**Computed values of minimum direct gap, lattice parameter a and effective hole mass for crystals of space group P3m1**

Calculated values of minimum direct gap, lattice parameter a and effective hole mass are given below for 10 crystals of space group P3m1. All were obtained with PBE+D3 using SIESTA.

```
crystal     minimum direct gap (eV)   a (Å)  hole mass (mₑ)
Ga4TeSeS2                      0.40  3.8198            0.26
Cd5HgSe4S2                     0.40  4.2576            0.19
Zn2TeSe                        0.56  4.2046            0.22
Al2SbAs                        0.58  4.2143            0.23
ZnCd5Se4S2                     0.85  4.1926            0.31
LiAuIBr                        0.88  4.2276            0.80
HgPbSe2                        0.97  4.4135            0.54
MgCd5Se4S2                     1.02  4.2339            0.35
ZnPbTe2                        1.03  4.4483            0.46
Cd2PbTe3                       1.27  4.6734            0.57
```

Crystals with a larger lattice parameter a tend to have a larger minimum direct gap as well. This tendency is not followed by Cd5HgSe4S2 and ZnCd5Se4S2. Although Cd5HgSe4S2 has the larger lattice parameter a (4.2576 Å against 4.1926 Å), its minimum direct gap is smaller (0.40 eV against 0.85 eV). For the 3 crystals that contain lead, the lattice parameter a averages 4.5117 Å, whereas the remaining crystals average 4.1643 Å.